# Band gaps of crystals of space group I-4 that contain sulfur

For 16 crystals of space group I-4 that contain sulfur, HSE06 calculations in the unnamed code yield the band gaps shown in the table. A prior r2SCAN relaxation fixes the structures used here. Unlike the other columns, the mean atomic mass follows from the formula rather than from the calculations.

```
crystal    mean atomic mass (u)  band gap (eV)
ZrSnS4                    56.36          2.411
MgCu2SnS4                 49.79          1.505
GaAgSnS4                  60.65          2.597
LaLuNb2S8                 63.01          1.760
ZnCu2GeS4                 49.17          1.905
AlGaCu2S4                 44.00          2.606
MoSnS4                    57.15          0.290
AlGaAg2S4                 55.09          2.713
AlGaAu2S4                 77.36          1.479
In2CuAuS4                 77.30          0.815
BeAu2SnS4                 81.24          0.944
TiSnS4                    49.14          1.947
GaAuSnS4                  73.38          1.878
ZnCu2SiS4                 43.60          2.988
Li2BeSnS4                 33.73          3.655
BeAg2SnS4                 58.96          2.077
```

The band gap ranges from 0.290 eV for MoSnS4 up to 3.655 eV for Li2BeSnS4. In general, where the band gap is larger, the mean atomic mass is lower. GaAgSnS4 and MgCu2SnS4 go the other way. GaAgSnS4 has the larger band gap, 2.597 eV against 1.505 eV, and still its mean atomic mass is higher, 60.65 u against 49.79 u. MgCu2SnS4 and AlGaAu2S4 share almost the same band gap (1.505 eV, 1.479 eV) and still differ clearly in mean atomic mass (49.79 u, 77.36 u). Splitting the table, the 4 crystals that contain gold give a mean band gap of 1.279 eV, the remaining ones 2.204 eV. Replacing one element by the next in its group gives no consistent change in band gap: AlGaCu2S4 2.606 eV, AlGaAg2S4 2.713 eV, AlGaAu2S4 1.479 eV.